This table contains minimum direct gaps of 9 crystals of two elements. The values come from B3LYP calculations run in VASP 6.6.1. Prior to these calculations, all structures had been relaxed with PBE. The column for mean atomic mass is computed from the formula alone.

```
crystal            minimum direct gap (eV)  mean atomic mass (u)
GeO2 (Pbcn)                            3.5                  34.9
ZrO2 (Pbcn)                            6.2                  41.1
GaP (zinc blende)                      2.8                  50.3
YN (NiAs type)                         1.8                  51.5
WO3 (ReO3 type)                        3.1                  58.0
MnSe (NiAs type)                       2.7                  67.0
NaI (CsCl type)                        4.2                  74.9
RbI (CsCl type)                        5.0                 106.2
CsI (CsCl type)                        5.2                 129.9
```

Mean atomic mass and minimum direct gap show no consistent connection in these data.